Calculated bulk modulus and elastic constant C44 of crystals that contain nitrogen

Listed are 10 crystals that contain nitrogen with their bulk modulus and elastic constant C44, each calculated with PBE in VASP.

| crystal | structure | bulk modulus (GPa) | C44 (GPa) |
|---|---|---|---|
| ZrMoN2 | P-3m1 | 279 | 209.1 |
| TiWN | P31m | 272 | 152.3 |
| Zr5CN4 | I4/mmm | 244 | 131.2 |
| Y2Sc3N5 | I4/mmm | 175 | 139.9 |
| Zr2SN2 | P6_3/mmc | 160 | 75.7 |
| ScSn3N4 | Pm-3m | 145 | 57.5 |
| InN | wurtzite | 121 | 46.8 |
| MgCu2N2 | P-3m1 | 120 | 56.8 |
| LiPbN | P4_2/mmc | 60 | 2.3 |
| SrHgN | P4_2/mmc | 50 | 15.2 |

A higher elastic constant C44 mostly goes with a higher bulk modulus. An exception is Y2Sc3N5: its elastic constant C44 is higher than that of Zr5CN4 (139.9 GPa against 131.2 GPa), yet its bulk modulus is lower (175 GPa against 244 GPa). Averaged over the 3 crystals that contain zirconium, the elastic constant C44 is 138.7 GPa, against 67.3 GPa for the rest.